The table below lists the elastic constant C13, mean nearest-neighbour distance and elastic constant C33 of 6 crystals of space group R-3 that contain selenium, which we calculate with PET-OMat-S in UPET.

| crystal | C13 (GPa) | mean nearest-neighbour distance (Å) | C33 (GPa) |
|---|---|---|---|
| FeCo3Se8 | 69 | 2.40 | 188.19 |
| Mn3RuSe8 | 83 | 2.41 | 278.74 |
| MgTiSe3 | 37 | 2.55 | 85.21 |
| Li3SbSe3 | 13 | 2.61 | 42.52 |
| MgHfSe3 | 40 | 2.66 | 94.14 |
| MgSnSe3 | 33 | 2.69 | 75.74 |

At the top of the range for mean nearest-neighbour distance stands MgSnSe3 with 2.69 Å. At the bottom stands FeCo3Se8 with 2.40 Å. The table shows a tendency for mean nearest-neighbour distance to fall where elastic constant C13 rises. One departure is seen for Mn3RuSe8, whose elastic constant C13 of 83 GPa is higher than the 69 GPa of FeCo3Se8, while its mean nearest-neighbour distance of 2.41 Å is larger than the 2.40 Å of FeCo3Se8.